**Crystals of space group P4/mmm and their net spin moments per atom**

The table lists the net spin moments per atom of 6 crystals of space group P4/mmm, as calculated with HSEsol in VASP. Prior to these calculations, the structures were relaxed with PBEsol. The mean atomic mass is not a result of the calculations but follows from the chemical formula.

```
crystal    net moment per atom (μB)  mean atomic mass (u)
KCoF3                         0.000                  31.0
SrFeCO2                       0.370                  37.5
Ba2FeMoO6                     0.456                  52.2
Nd2TiZnO6                     0.600                  49.8
Sr2FeRuO6                     0.750                  42.8
CoNi                          1.283                  58.8
```

With 1.283 μB, the net spin moment per atom of CoNi is the largest in the table. That of KCoF3, 0.000 μB, is the smallest. A general tendency is observed for the mean atomic mass and the net spin moment per atom to rise together. The tendency is not followed by Ba2FeMoO6 and Sr2FeRuO6. Although the mean atomic mass of Ba2FeMoO6 is higher (52.2 u against 42.8 u), its net spin moment per atom is smaller than that of Sr2FeRuO6 (0.456 μB against 0.750 μB).